## Lattice parameter c and net spin moment per atom of selected crystals of space group Pbam that contain antimony

The following table summarizes calculated lattice parameter c and net spin moment per atom for 7 crystals of space group Pbam that contain antimony. The calculations employed PBE as implemented in VASP 6.6.1.

```
crystal	c (Å)	net moment per atom (μB)
Ca5Mn2Sb6	4.46	0.61
Ca5Ni2Sb6	4.32	0.00
Ga2NiRh4Sb	4.04	0.00
Ba2Ca3Co2Sb6	4.50	0.20
Ba3Mn4Bi6Sb2	4.12	0.93
Ca5Cr2Sb6	4.55	0.00
Ca5Fe2Sb6	4.37	0.51
```

For the crystals listed, the lattice parameter c shows no evident dependence on the net spin moment per atom. The largest lattice parameter c in the table, 4.55 Å, belongs to Ca5Cr2Sb6, and the smallest, 4.04 Å, to Ga2NiRh4Sb.